# Summary of bulk modulus and transverse speed of sound for crystals of three elements

The following table summarises bulk modulus and transverse speed of sound for 19 crystals of three elements. The values were computed in UPET at the PET-OMAD-S level.

```
crystal	bulk modulus (GPa)	transverse speed of sound (km/s)
CsPbCl3 (cubic perovskite)	25.3	1.5
Na7LiSe4 (P-43m)	25.5	2.3
Li3AgCl4 (Pm-3m)	41.2	2.3
GaAlSb2 (F-43m)	47.9	2.4
Sr3CaSe4 (Pm-3m)	49.0	2.5
Al3Sb2As (P3m1)	54.2	2.7
In8As7P (Pm)	55.3	2.2
Si2Ge3Pb (Pmn2_1)	59.6	2.4
BaLaSi4 (P2/m)	67.5	2.2
CuAu5Sn6 (R-3)	84.5	1.5
Si5GeC2 (P-42m)	126.8	4.5
TaVAl6 (Cmmm)	127.4	4.1
ZrPdGe (half-Heusler)	128.9	2.4
MgNiO3 (R-3)	173.2	4.4
ReMoO6 (P6/mmm)	177.3	4.5
Hf2SiC (Pmc2_1)	190.5	2.9
Si7SnC8 (F-43m)	200.6	6.1
NbWMo5 (Fmm2)	246.7	2.8
HfTaC2 (C2/m)	268.4	3.5
```

Among the 4 crystals that contain carbon, the transverse speed of sound averages 4.2 km/s, against 2.7 km/s among the others. Crystals with a higher transverse speed of sound tend to have a higher bulk modulus as well, though not without exceptions. One departure from this is found for GaAlSb2 compared with CuAu5Sn6. The transverse speed of sound is higher for GaAlSb2 (2.4 km/s against 1.5 km/s), but the bulk modulus is lower (47.9 GPa against 84.5 GPa).